### Computed minimum direct gap, maximum zone-centre phonon frequency without LO shift, minimum optical phonon frequency and volume per atom of crystals that contain lithium

For 12 crystals that contain lithium I calculated the minimum direct gap, maximum zone-centre phonon frequency without LO shift, minimum optical phonon frequency and volume per atom with PBEsol, running the calculations in SIESTA. The results are in the table that follows.

```
crystal     structure  minimum direct gap (eV)  max. phonon at Γ, no LO shift (cm⁻¹)  min. optical phonon at Γ (cm⁻¹)  volume per atom (Å³)
Li3PO4          I-42m                      6.4                                 972.0                              222                  9.76
LiGaO2           R-3m                      4.0                                 560.6                              217                  9.01
NaLi3H4          Pmmm                      3.3                                1134.2                              194                  9.51
LiInO2           R-3m                      2.4                                 479.8                              173                 11.09
LiNbO3            R3c                      3.4                                 875.5                              147                 10.59
LiYO2        I4_1/amd                      4.4                                 499.9                              122                 12.56
Li4IN            R-3m                      1.9                                 658.2                              109                 15.64
CaLiAs          P-6m2                      1.1                                 479.1                              109                 20.95
LiNbO2       P6_3/mmc                      1.7                                 703.4                               71                  9.49
CsRbLi4Br6       C2/m                      4.4                                 333.6                               28                 27.83
Li2MgTa2O7     I4/mmm                      2.6                                 862.9                             -177                 11.53
LiInF2         P4/mmm                      0.5                                 180.6                             -241                 16.33
```

As a tendency, the volume per atom falls as the maximum zone-centre phonon frequency without LO shift rises in this table. Compare LiNbO3 with LiGaO2. Although LiNbO3 has the higher maximum zone-centre phonon frequency without LO shift, 875.5 cm⁻¹ against 560.6 cm⁻¹, its volume per atom of 10.59 Å³ is larger than that of LiGaO2, 9.01 Å³.

Another case I want to point out involves Li4IN and LiInO2. I obtain a maximum zone-centre phonon frequency without LO shift of 658.2 cm⁻¹ for Li4IN and 479.8 cm⁻¹ for LiInO2, so Li4IN has the higher maximum zone-centre phonon frequency without LO shift. The volume per atom of Li4IN, however, is larger, with 15.64 Å³ for Li4IN against 11.09 Å³ for LiInO2. Compare LiInO2 with CaLiAs. With 479.8 cm⁻¹ and 479.1 cm⁻¹, the two are almost alike in maximum zone-centre phonon frequency without LO shift, yet the volume per atom is 11.09 Å³ for LiInO2 and 20.95 Å³ for CaLiAs.

I follow the usual convention here and write imaginary phonon frequencies as negative numbers. Any negative value in the table therefore marks a structure that is not stable in this form.